## Crystals that contain indium: longitudinal speed of sound, minimum optical phonon frequency, Poisson's ratio and elastic constant C44

For 14 crystals that contain indium I calculated the longitudinal speed of sound, minimum optical phonon frequency, Poisson's ratio and elastic constant C44 with PBEsol, using VASP, and collected the results below.

```
crystal      structure  longitudinal speed of sound (km/s)  min. optical phonon at Γ (cm⁻¹)  Poisson's ratio  C44 (GPa)
GaIn5SbAs5        P3m1                               3.976                            23.30            0.294       20.9
BaIn3       Cu3Au type                               3.164                            44.78            0.238       26.8
ScGaInN3          P3m1                               7.159                           110.93            0.281       96.0
InSn         NiAs type                               2.932                            74.77            0.407       14.7
LiIn2Ru        Heusler                               4.499                           147.61            0.315       77.4
Sc4InN5         I4/mmm                               8.673                            88.48            0.216      146.3
GaInB2N4           I-4                               8.555                           207.21            0.247      201.8
InNi            P6/mmm                               4.775                            72.43            0.292       48.9
Lu3InC           Pm-3m                               4.401                            83.01            0.172       73.7
Sc2AlInN4         P3m1                               6.968                            83.70            0.349       57.9
AlIn2SbP2         P3m1                               4.534                            34.97            0.303       23.0
In2Ni6C          Fm-3m                               5.238                            93.13            0.363       68.5
Ti3InN2       P6_3/mmc                               7.300                            61.56            0.227      119.5
InFe3C           Pm-3m                               6.540                           156.75            0.295       89.3
```

Crystals with a higher elastic constant C44 mostly have a higher longitudinal speed of sound as well, though not in every case. This does not hold for LiIn2Ru and Sc2AlInN4, though: the elastic constant C44 of LiIn2Ru is higher (77.4 GPa compared with 57.9 GPa), yet its longitudinal speed of sound is lower than that of Sc2AlInN4 (4.499 km/s compared with 6.968 km/s).

For the 5 crystals that contain nitrogen, the elastic constant C44 averages 124.3 GPa. The others average 49.2 GPa. The highest elastic constant C44 belongs to GaInB2N4 (201.8 GPa), the lowest to InSn (14.7 GPa).

Whether all of these crystals can be made is not something these calculations show. A few exist only on paper.